We use MACE with MACE-MPA-0+D3(BJ) to calculate the mean nearest-neighbour distance, layer spacing and energy above the bulk of 10 sheets that contain tellurium. The table shows the results.

```
crystal,form,mean nearest-neighbour distance (Å),layer spacing (Å),energy above the bulk (J/m²)
MoTeSe,3 layers,2.605,6.6531,0.6
WMoTe4,4 layers,2.711,7.0253,0.6
BiSb3Te6,3 layers,3.034,10.0624,0.5
Bi2Sb2Te4SeS,2 layers,2.944,9.7472,0.4
BiSb3Te4Se2,2 layers,2.985,9.8864,0.4
Bi2Sb2Te3Se3,2 layers,2.924,9.7873,0.4
Bi2Sb2Te5S,3 layers,2.940,10.0337,0.4
Bi2TeSe2,2 layers,2.948,9.7753,0.4
ZnSnTe2,2 layers,2.697,8.0713,0.4
Al2TeSe,2 layers,2.538,8.2107,0.3
```

At 10.0624 Å, the layer spacing of BiSb3Te6 is the largest layer spacing in the table. The smallest layer spacing belongs to MoTeSe, with 6.6531 Å. The mean nearest-neighbour distance and the layer spacing mostly rise together: a larger mean nearest-neighbour distance usually comes with a larger layer spacing. WMoTe4 does not follow this trend. Its mean nearest-neighbour distance is larger than that of Al2TeSe (2.711 Å against 2.538 Å), but its layer spacing is smaller (7.0253 Å against 8.2107 Å). If we split the table, the 6 crystals that contain bismuth reach a mean layer spacing of 9.8820 Å, and the rest reach 7.4901 Å.